# A comparison of ionisation energy, electron affinity and minimum direct gap in films with (010) faces

This table reports calculated ionisation energy, electron affinity and minimum direct gap for 9 films with (010) faces. All values come from rev-vdW-DF2 calculations performed in VASP. The calculations were performed on structures that had been relaxed with PBEsol beforehand.

| crystal | crystal structure | film | ionisation energy (eV) | electron affinity (eV) | minimum direct gap (eV) |
|---|---|---|---|---|---|
| Ge3TeSeS(010) | Cm | 7.9 Å | 5.00 | 4.257 | 0.9 |
| CdAs(010) | Pbca | 7.8 Å | 4.75 | 4.123 | 0.6 |
| Y2ScGaN4(010) | Cm | 8.1 Å | 3.69 | 3.103 | 0.6 |
| Si2GeN4(010) | P2_1/m | 4.4 Å | 6.11 | 5.433 | 0.8 |
| HfTiO4(010) | P2_12_12 | 7.6 Å | 6.73 | 4.164 | 2.6 |
| Al4AsP3(010) | Cm | 7.8 Å | 5.83 | 4.523 | 1.5 |
| Ba2LaSbO6(010) | C2/m | 6.1 Å | 4.73 | 3.139 | 1.6 |
| Ge4Sn2Te3Se3(010) | Cm | 6.3 Å | 4.89 | 4.380 | 0.8 |
| ScInN2(010) | Pmmn | 9.1 Å | 4.38 | 3.026 | 1.8 |

- A positive relation between ionisation energy and electron affinity is apparent. Crystals whose ionisation energy is higher generally have a larger electron affinity, though not in every case.
- An exception is HfTiO4(010). Its ionisation energy (6.73 eV) is higher than that of Al4AsP3(010) (5.83 eV), yet its electron affinity, 4.164 eV, is smaller than the 4.523 eV of Al4AsP3(010).
- With ionisation energy values of 4.75 eV and 4.73 eV, CdAs(010) and Ba2LaSbO6(010) are almost indistinguishable in this respect, whereas their electron affinity values, 4.123 eV and 3.139 eV, are clearly distinct.